Volume per atom and density of crystals that contain copper: calculated values

Calculations were carried out with GPAW 26.7.0 at the r2SCAN level for 7 crystals that contain copper. The volume per atom and density obtained are listed below. The mean atomic mass was determined from the formula of each crystal, not from the calculations.

```
crystal,structure,volume per atom (Å³),density (g/cm³),mean atomic mass (u)
CuAu2Sn3,C2/m,21.54,10.45,136
Cu2SiTe3,Imm2,26.00,5.73,90
CuAg3Br4,Pm-3m,23.26,6.31,88
Sc2CuAu,P4/mmm,18.34,7.93,88
Cu4I3Cl,P-43m,25.60,5.43,84
Ti2AlCu,P4/mmm,15.07,5.13,47
Na2Cu4S3,C2/m,16.46,4.44,44
```

The density and the mean atomic mass are found to rise together in most cases. A departure from this tendency is seen for Sc2CuAu and Cu2SiTe3. Although the density of Sc2CuAu (7.93 g/cm³) is higher than that of Cu2SiTe3 (5.73 g/cm³), its mean atomic mass is lower, at 88 u against 90 u. That Cu2SiTe3 is less dense than Sc2CuAu while having heavier atoms is accounted for by the volume per atom alone. It is 26.00 Å³ for Cu2SiTe3 and 18.34 Å³ for Sc2CuAu, and density is the mean atomic mass divided by this volume. The density ranges from 4.44 g/cm³ for Na2Cu4S3 to 10.45 g/cm³ for CuAu2Sn3.